Crystals of four elements: maximum zone-centre phonon frequency without LO shift and transverse speed of sound

For 13 crystals of four elements, MACE 0.3.16 calculations at the MACE-MPA-0+D3(BJ) level give the maximum zone-centre phonon frequency without LO shift and transverse speed of sound shown below.

```
crystal,structure,"max. phonon at Γ, no LO shift (cm⁻¹)",transverse speed of sound (km/s)
K2LaLuTe4,C2/m,144,1.762
Cs2MgS2O6,R-3m,854,2.382
Ca2TaBiO6,C2/m,737,2.762
HfTi2Pb3O9,Cm,799,1.865
Mg4TiSiO8,F-43m,805,5.162
ZnAlInO4,Imma,636,3.621
ScAl2InSe6,Cm,354,2.108
Ga2In2Bi3As,R3m,196,1.459
LaYSc2O6,P-3m1,692,3.592
LaLuAl2O6,P-3m1,843,3.179
ZnHgTeSe,R3m,172,1.435
HfMnIrGe,F-43m,198,1.511
In5Sb2AsP2,R3m,321,1.849
```

The transverse speed of sound is mostly higher where the maximum zone-centre phonon frequency without LO shift is higher. Against this tendency, the maximum zone-centre phonon frequency without LO shift of Cs2MgS2O6 exceeds that of ZnAlInO4 (854 cm⁻¹ against 636 cm⁻¹), while its transverse speed of sound is lower: 2.382 km/s against 3.621 km/s. The 7 entries that contain oxygen average 767 cm⁻¹ in maximum zone-centre phonon frequency without LO shift, against 231 cm⁻¹ for all other entries.